Computed estimated Vickers hardness, Poisson's ratio, mean nearest-neighbour distance and transverse speed of sound of crystals of space group P31m that contain nitrogen

We report the estimated Vickers hardness, Poisson's ratio, mean nearest-neighbour distance and transverse speed of sound of 13 crystals of space group P31m that contain nitrogen. All values were obtained from PBEsol calculations performed with the unnamed plane-wave code.

| crystal | estimated Vickers hardness (GPa) | Poisson's ratio | mean nearest-neighbour distance (Å) | transverse speed of sound (km/s) |
|---|---|---|---|---|
| AlIn5N6 | 9.39 | 0.31 | 2.042 | 3.084 |
| AlGa2In3N6 | 10.95 | 0.30 | 1.969 | 3.413 |
| B6P5N | 26.74 | 0.14 | 1.792 | 7.576 |
| AlGa3In2N6 | 12.89 | 0.28 | 1.950 | 3.741 |
| In6As5N | 4.12 | 0.31 | 2.432 | 2.161 |
| In6AsN5 | 6.84 | 0.33 | 2.193 | 2.590 |
| Al5GaN6 | 17.63 | 0.25 | 1.895 | 5.570 |
| Al2GaIn3N6 | 11.16 | 0.30 | 1.960 | 3.554 |
| B6PN5 | 45.46 | 0.14 | 1.611 | 9.427 |
| Ga6As5N | 6.97 | 0.26 | 2.238 | 2.894 |
| Al2Ga3InN6 | 15.05 | 0.27 | 1.931 | 4.259 |
| Ga6P5N | 8.57 | 0.25 | 2.184 | 3.580 |
| B6AsN5 | 42.61 | 0.15 | 1.623 | 8.248 |

Of all entries, In6As5N shows the largest mean nearest-neighbour distance, 2.432 Å, whereas the mean nearest-neighbour distance of B6PN5, 1.611 Å, is the smallest. The data indicate an inverse tendency: where the estimated Vickers hardness is higher, the mean nearest-neighbour distance is mostly smaller. A counterexample is given by Ga6As5N and In6AsN5. With an estimated Vickers hardness of 6.97 GPa, Ga6As5N exceeds In6AsN5 (6.84 GPa) in this respect, but its mean nearest-neighbour distance, 2.238 Å, is larger than the 2.193 Å found for In6AsN5.